Crystals of three elements: formation energy, maximum zone-centre phonon frequency without LO shift and bulk modulus

The formation energy, maximum zone-centre phonon frequency without LO shift and bulk modulus given here for 8 crystals of three elements come from PET-MAD-S 1.6 calculations in UPET.

| crystal | structure | formation energy (eV/atom) | max. phonon at Γ, no LO shift (cm⁻¹) | bulk modulus (GPa) |
|---|---|---|---|---|
| Ti7NbS8 | P-6m2 | -1.610 | 372 | 123.51 |
| Ta6CN5 | P2/m | -0.991 | 804 | 260.35 |
| NaIn5S8 | F-43m | -0.873 | 362 | 61.52 |
| HfPtSi2 | Pmc2_1 | -0.569 | 368 | 146.75 |
| Ta2Al5Cu | P4/mmm | -0.259 | 365 | 138.97 |
| Cu2NF | P-4m2 | -0.227 | 664 | 113.71 |
| Hg4TeS3 | Cm | -0.194 | 263 | 47.36 |
| AuSbTe2 | R3m | -0.063 | 145 | 46.20 |

Maximum zone-centre phonon frequency without LO shift and bulk modulus tend to rise together: a higher maximum zone-centre phonon frequency without LO shift mostly means a higher bulk modulus. Cu2NF is an exception: its maximum zone-centre phonon frequency without LO shift is higher than that of HfPtSi2 (664 cm⁻¹ against 368 cm⁻¹), yet its bulk modulus is lower (113.71 GPa against 146.75 GPa). Crystals that contain sulfur (3 in the table) average 77.46 GPa in bulk modulus, the remaining ones 141.20 GPa.